Table of volume per atom, density and Poisson's ratio for crystals of space group P-6m2

This table gives calculated volume per atom, density and Poisson's ratio for 11 crystals of space group P-6m2. The calculations used PET-MAD-S 1.6+D3(BJ) and were run in UPET. Values of the mean atomic mass come from the chemical formula alone and are not outputs of the calculations.

| crystal | volume per atom (Å³) | mean atomic mass (u) | density (g/cm³) | Poisson's ratio |
|---|---|---|---|---|
| WMoO4 | 11.60 | 57 | 8.200 | 0.2222 |
| MgZnSe2 | 22.95 | 62 | 4.478 | 0.3432 |
| Y4As2Se3 | 27.59 | 82 | 4.965 | 0.3171 |
| WMoSe2S2 | 19.15 | 84 | 7.251 | 0.2047 |
| In2SeS | 27.67 | 85 | 5.112 | 0.2781 |
| Ga4Te3Se | 28.75 | 93 | 5.348 | 0.2392 |
| MoTeSe | 22.90 | 101 | 7.313 | 0.1905 |
| GaTlTeSe | 30.50 | 120 | 6.543 | 0.2831 |
| InTe | 35.23 | 121 | 5.713 | 0.2670 |
| W2TeSe3 | 21.85 | 122 | 9.274 | 0.2360 |
| WMoTe4 | 25.72 | 132 | 8.502 | 0.2519 |

Values of the Poisson's ratio extend from 0.3432 in the case of MgZnSe2 to 0.1905 in the case of MoTeSe. There is a general tendency for the Poisson's ratio to be lower when the density is higher.

The tendency does not hold for W2TeSe3 and MoTeSe: W2TeSe3 has the higher density of the two, 9.274 g/cm³ against 7.313 g/cm³, but its Poisson's ratio, 0.2360, is higher than that of MoTeSe, 0.1905. A mean Poisson's ratio of 0.2173 is found for the 4 crystals that contain molybdenum, against 0.2805 for all others in the table.